The table below lists the minimum direct gaps of 18 crystals of three elements, calculated with HSE06@PBE in GPAW 26.7.0. All calculations used structures previously relaxed at the PBEsol level. The mean atomic mass listed was obtained from the formula of each crystal.

```
crystal,structure,minimum direct gap (eV),mean atomic mass (u)
MgAl2O4,spinel,7.1,20.32
Ga3InO6,R-3,3.8,42.00
Cs2SiP2,Ibam,2.4,71.17
NaMgSb,P4/nmm,1.7,56.35
Al2InP3,P3m1,2.7,43.62
Na2PtCl6,Fm-3m,3.0,50.42
La3SiI5,P-1,0.8,119.92
SnSiO4,P2_12_12,4.4,35.13
Rb2PbO2,P2_12_12_1,3.6,82.03
InAlSb2,Pmc2_1,1.2,96.33
WBi2O6,Aea2,3.4,77.53
MgSn2O5,Cmcm,3.7,42.71
Al3InN4,I4/mmm,4.6,31.47
ZrPtSi,half-Heusler,2.4,104.80
CsYS2,R-3m,3.7,71.48
CaCS3,R-3c,2.7,29.65
InHO2,Pa-3,3.3,36.96
CaClF,P4/nmm,7.3,31.51
```

As a rule, where the mean atomic mass was higher, the minimum direct gap was smaller. The trend did not hold for MgSn2O5 compared with CaCS3. Although MgSn2O5 had the higher mean atomic mass (42.71 u versus 29.65 u), its minimum direct gap (3.7 eV) was larger than that of CaCS3 (2.7 eV). The tendency also failed for Rb2PbO2 compared with Al2InP3. The mean atomic mass was higher for Rb2PbO2, at 82.03 u against 43.62 u for Al2InP3, and yet the minimum direct gap of Rb2PbO2, at 3.6 eV, was larger than the 2.7 eV of Al2InP3. The mean atomic mass of Al3InN4 (31.47 u) was close to that of CaClF (31.51 u), while the minimum direct gap differed markedly, at 4.6 eV and 7.3 eV.